For 9 crystals of three elements, I give the minimum direct gap and volume per atom below. These are calculated values, obtained with r2SCAN as implemented in the unnamed plane-wave code.

```
crystal,structure,minimum direct gap (eV),volume per atom (Å³)
Al3SbAs2,I-4m2,1.621,24.95
Al5InAs6,Pmm2,1.617,23.70
BaPdS3,P6_3/mmc,0.573,23.29
Al5GaAs6,P31m,1.985,22.87
GaCuSe2,R-3m,0.844,22.71
NaBiO3,R-3,1.853,14.33
LuInO3,R-3c,1.909,13.83
ScInO3,Pmn2_1,3.098,11.10
ZrGe2O6,P-31m,4.309,10.45
```

The minimum direct gap and the volume per atom tend to move in opposite directions in this table. I note an exception in Al3SbAs2 and BaPdS3. The minimum direct gap is 1.621 eV for Al3SbAs2 and 0.573 eV for BaPdS3, and the volume per atom is 24.95 Å³ and 23.29 Å³, so the volume per atom of Al3SbAs2 is larger. For the 4 entries that contain oxygen, the mean minimum direct gap comes to 2.792 eV. For the others it is 1.328 eV. Of all entries, ZrGe2O6 shows the largest minimum direct gap, 4.309 eV. At the other end is BaPdS3, with 0.573 eV.